## Crystals of space group P3m1: elastic constant C33 and c-axis lattice thermal conductivity at 300 K

The elastic constant C33 and c-axis lattice thermal conductivity at 300 K shown here for 7 crystals of space group P3m1 were not measured but calculated, with PET-OMAD-S as implemented in UPET.

```json
[
  {"crystal": "InAlN2", "C33 (GPa)": 325.2, "c-axis lattice thermal conductivity at 300 K (W/(m K))": 61.0},
  {"crystal": "ScAlN2", "C33 (GPa)": 203.6, "c-axis lattice thermal conductivity at 300 K (W/(m K))": 64.2},
  {"crystal": "InBSbP", "C33 (GPa)": 187.1, "c-axis lattice thermal conductivity at 300 K (W/(m K))": 17.8},
  {"crystal": "Zn2Cd2TeS3", "C33 (GPa)": 114.9, "c-axis lattice thermal conductivity at 300 K (W/(m K))": 2.0},
  {"crystal": "AlIn3As4", "C33 (GPa)": 111.5, "c-axis lattice thermal conductivity at 300 K (W/(m K))": 9.6},
  {"crystal": "Zn6Te3Se2S", "C33 (GPa)": 109.5, "c-axis lattice thermal conductivity at 300 K (W/(m K))": 5.8},
  {"crystal": "HgZnTe2", "C33 (GPa)": 80.3, "c-axis lattice thermal conductivity at 300 K (W/(m K))": 0.8}
]
```

In most cases, a higher c-axis lattice thermal conductivity at 300 K was accompanied by a higher elastic constant C33. A comparison of ScAlN2 and InAlN2 gave a contrary result: ScAlN2 had a higher c-axis lattice thermal conductivity at 300 K (64.2 W/(m K), against 61.0 W/(m K) for InAlN2), but its elastic constant C33 was lower (203.6 GPa, against 325.2 GPa). The highest elastic constant C33 in the table was found for InAlN2 (325.2 GPa), the lowest for HgZnTe2 (80.3 GPa). Separating the 3 crystals that contain tellurium from the others gave a mean elastic constant C33 of 101.6 GPa for the former and 206.8 GPa for the latter.